The table lists the formation energy, elastic constant C11, Young's modulus and elastic constant C44 of 18 crystals of space group P3m1 that contain sulfur, calculated with PET-OMat-S+D3(BJ) in UPET.

| crystal | formation energy (eV/atom) | C11 (GPa) | Young's modulus (GPa) | C44 (GPa) |
|---|---|---|---|---|
| Sn3Se5S | −0.402 | 107 | 42.99 | 8.31 |
| Al8Te4Se3S | −0.456 | 80 | 42.24 | 8.40 |
| Ga8Te2SeS5 | −0.547 | 89 | 45.28 | 8.70 |
| In8Te3Se3S2 | −0.413 | 58 | 34.51 | 8.71 |
| GaIn3S4 | −0.610 | 77 | 40.06 | 8.86 |
| GaIn3Te2S2 | −0.416 | 64 | 37.39 | 8.87 |
| Ga4Te3S | −0.365 | 75 | 40.17 | 8.97 |
| In2TeS | −0.400 | 59 | 35.42 | 9.65 |
| Al3Ga5Te2Se3S3 | −0.562 | 89 | 46.56 | 9.81 |
| GaIn3TeSeS2 | −0.490 | 71 | 40.82 | 10.06 |
| In2SeS | −0.539 | 71 | 39.99 | 10.11 |
| ZrSn2Se2S4 | −0.832 | 127 | 58.60 | 11.04 |
| Al3Ga5S8 | −0.802 | 108 | 54.62 | 11.37 |
| Zn3CdTe2SeS | −0.466 | 71 | 45.17 | 13.54 |
| Mg3HgSeS3 | −1.096 | 77 | 43.53 | 14.10 |
| ZrSeS | −1.508 | 122 | 66.41 | 15.30 |
| Mo4Te3Se4S | −0.544 | 160 | 82.43 | 16.80 |
| Zn3CdSe2S2 | −0.687 | 94 | 65.89 | 21.60 |

In most cases, the crystal with the higher Young's modulus has the lower formation energy. Mo4Te3Se4S and Mg3HgSeS3 go against this. Mo4Te3Se4S has the higher Young's modulus (82.43 GPa against 43.53 GPa), yet its formation energy is higher: −0.544 eV/atom against −1.096 eV/atom.

Likewise, Zn3CdTe2SeS has a higher Young's modulus than GaIn3S4 (45.17 GPa compared with 40.06 GPa), whereas its formation energy is higher (−0.466 eV/atom compared with −0.610 eV/atom). ZrSeS and Zn3CdSe2S2: Young's modulus 66.41 GPa and 65.89 GPa, formation energy −1.508 eV/atom and −0.687 eV/atom. Almost equal in the one, clearly apart in the other. For the 10 crystals that contain tellurium, the formation energy averages −0.466 eV/atom. For the remaining crystals it averages −0.809 eV/atom. The highest formation energy belongs to Ga4Te3S, at −0.365 eV/atom. The lowest belongs to ZrSeS, at −1.508 eV/atom.